Minimum direct gap and formation energy of crystals that contain nitrogen

Listed are 7 crystals that contain nitrogen with their minimum direct gap and formation energy, as calculated with r2SCAN+SOC in the unnamed plane-wave code. Mean atomic masses follow from the chemical formulas and are not results of the calculations.

| crystal | minimum direct gap (eV) | formation energy (eV/atom) | mean atomic mass (u) |
|---|---|---|---|
| Ga5In3N8 (P3m1) | 0.741 | -0.366 | 50.32 |
| Ga3InN4 (P3m1) | 1.070 | -0.451 | 47.50 |
| Sc3In2N5 (Immm) | 1.476 | -1.246 | 43.45 |
| YGa2N3 (P2_1/m) | 1.565 | -0.739 | 45.06 |
| ScGa2BN4 (P3m1) | 2.915 | -0.737 | 31.41 |
| AlBN2 (R3m) | 4.627 | -1.084 | 16.45 |
| Si3N4 (P6_3/m) | 5.204 | -1.283 | 20.04 |

A higher mean atomic mass generally goes with a higher formation energy in this set. The trend does not hold for Sc3In2N5 and ScGa2BN4. With 43.45 u against 31.41 u, the mean atomic mass of Sc3In2N5 is higher, while its formation energy, -1.246 eV/atom against -0.737 eV/atom, is lower. The formation energy ranges from -1.283 eV/atom for Si3N4 to -0.366 eV/atom for Ga5In3N8.